**Calculated effective electron mass and Young's modulus of crystals of space group R3**

Calculated effective electron mass and Young's modulus are given for 13 crystals of space group R3, using r2SCAN as implemented in the unnamed plane-wave code.

```
crystal	electron mass (mₑ)	Young's modulus (GPa)
Sc3InO6	0.613	215
LuAl3O6	0.418	289
MgZnSi2O6	0.402	281
Mg2SiSnO6	0.401	259
ScGaIn2O6	0.308	211
MgZnGe2O6	0.302	230
GdGa3O6	0.294	196
Zn2SiSnO6	0.283	286
Si11Sn	0.274	152
MgZnSn2O6	0.269	181
Mg2Zn3CdO6	0.250	107
Mg6Se5S	0.226	48
Zn6Se5S	0.139	79
```

The largest effective electron mass in the table belongs to Sc3InO6 (0.613 mₑ), the smallest to Zn6Se5S (0.139 mₑ). Crystals with a higher Young's modulus tend to have a larger effective electron mass as well. Compared with Sc3InO6, Zn2SiSnO6 has a higher Young's modulus (286 GPa versus 215 GPa) and yet a smaller effective electron mass (0.283 mₑ versus 0.613 mₑ). Effective electron mass decreases monotonically along MgZnSi2O6 0.402 mₑ, MgZnGe2O6 0.302 mₑ, MgZnSn2O6 0.269 mₑ, where a single element moves down its group.